For 11 crystals that contain nitrogen, the density, formation energy and mean nearest-neighbour distance were calculated with PBEsol, using GPAW. The results are collected in the following table. The column with the mean atomic mass did not come from the calculations but from the formulas.

```
crystal,structure,mean atomic mass (u),density (g/cm³),formation energy (eV/atom),mean nearest-neighbour distance (Å)
Al2B2P3N,Pm,22.8,2.80,-0.3755,1.88
TiNbCN,I-4m2,41.7,6.77,-1.2114,2.14
Ni2HN,P-4m2,33.1,6.82,0.1048,1.73
NbMo3N4,P2/m,54.6,9.11,-0.7733,2.16
HfAlRu3N3,P-6m2,68.8,9.86,-0.2692,2.14
ZrAlMo4N6,P-3m1,48.8,8.21,-0.8140,2.13
MoN,wurtzite,55.0,7.93,-0.2936,1.97
TaNbN2,P-6,75.5,11.17,-1.3440,2.07
AlIn2N3,P-3m1,49.8,7.44,-0.2196,2.20
ZrHf2N2,P2/m,95.2,11.44,-1.5814,2.26
HfV3N4,P4/mmm,48.4,8.50,-1.2432,2.02
```

The values of the density spanned the range between Al2B2P3N, with 2.80 g/cm³, and ZrHf2N2, with 11.44 g/cm³. Crystals with a higher mean atomic mass tended to have a higher density as well.

One exception was MoN: its mean atomic mass was higher than that of HfV3N4 (55.0 u against 48.4 u), yet its density, 7.93 g/cm³, was lower than the 8.50 g/cm³ of HfV3N4. MoN was the less dense of the two even though its atoms were heavier. The reason was the room they took up: the volume per atom was 11.52 Å³, against 9.46 Å³ for HfV3N4, and density is the mean atomic mass divided by the volume per atom. Crystals that contain hafnium, of which there were 3, had a mean density of 9.93 g/cm³, compared with 7.53 g/cm³ for all others.